Calculated volume per atom and band gap for crystals of space group I4_1/amd

The table below lists volume per atom and band gap for 10 crystals of space group I4_1/amd. These are calculated values, obtained with r2SCAN+rVV10 using VASP. The mean atomic mass column comes from the chemical formula alone, not from the calculations.

| crystal | volume per atom (Å³) | mean atomic mass (u) | band gap (eV) |
|---|---|---|---|
| NiO2 | 9.74 | 30.23 | 0.0 |
| RuO2 | 11.95 | 44.36 | 0.0 |
| IrO2 | 12.16 | 74.74 | 0.0 |
| Si | 15.17 | 28.09 | 0.0 |
| NaReO4 | 15.77 | 45.53 | 4.2 |
| Ge | 18.41 | 72.63 | 0.0 |
| CsReO4 | 20.62 | 63.85 | 4.6 |
| NaBiS2 | 22.93 | 74.02 | 1.0 |
| In | 26.83 | 114.82 | 0.0 |
| Sn | 27.14 | 118.71 | 0.0 |

Sn has the largest volume per atom, at 27.14 Å³, while NiO2 has the smallest, at 9.74 Å³. In most cases, a crystal whose mean atomic mass is higher also has a volume per atom that is larger. The trend does not hold everywhere. IrO2 has a higher mean atomic mass than CsReO4 (74.74 u vs. 63.85 u), and still its volume per atom (12.16 Å³) is smaller than that of CsReO4 (20.62 Å³). IrO2 and NaBiS2 have nearly the same mean atomic mass (74.74 u and 74.02 u), but their volumes per atom differ clearly, at 12.16 Å³ and 22.93 Å³.